# Crystals of space group P4/mmm that contain chlorine: band gaps

Collected here are 11 crystals of space group P4/mmm that contain chlorine together with their band gaps, as calculated in VASP 6.6.1 with G0W0@PBE. Before these calculations, the structures were relaxed with PBE, which is not the method used for the values themselves. Only the mean atomic mass is not a calculated result. It is obtained from the formula.

```
crystal    mean atomic mass (u)  band gap (eV)
Tl5ICl4                   129.1            3.4
Cs5ICl4                    93.3            6.3
YBi2ClO4                   75.8            2.3
Rb5ICl4                    69.6            6.2
CuAgCl2                    60.6            1.1
LiAgCl2                    46.4            2.9
Li2ICl                     44.1            6.6
Li6Se2ICl                  36.2            5.1
NaLiCl2                    25.2            8.1
Li6BrClO2                  18.9            6.7
Li2ClF                     17.1            9.8
```

On the whole, the band gap is smaller where the mean atomic mass is higher, although the rule is not strict. Cs5ICl4 and LiAgCl2 provide a counterexample. The mean atomic mass of Cs5ICl4 is higher (93.3 u against 46.4 u), but the band gap of Cs5ICl4 is larger (6.3 eV against 2.9 eV). The same departure appears when Tl5ICl4 is set against CuAgCl2, since Tl5ICl4 has the higher mean atomic mass of the two (129.1 u versus 60.6 u) while its band gap is larger, at 3.4 eV as opposed to 1.1 eV. At 9.8 eV, the band gap of Li2ClF is the largest in the table. At the other end stands CuAgCl2, whose band gap of 1.1 eV is the smallest.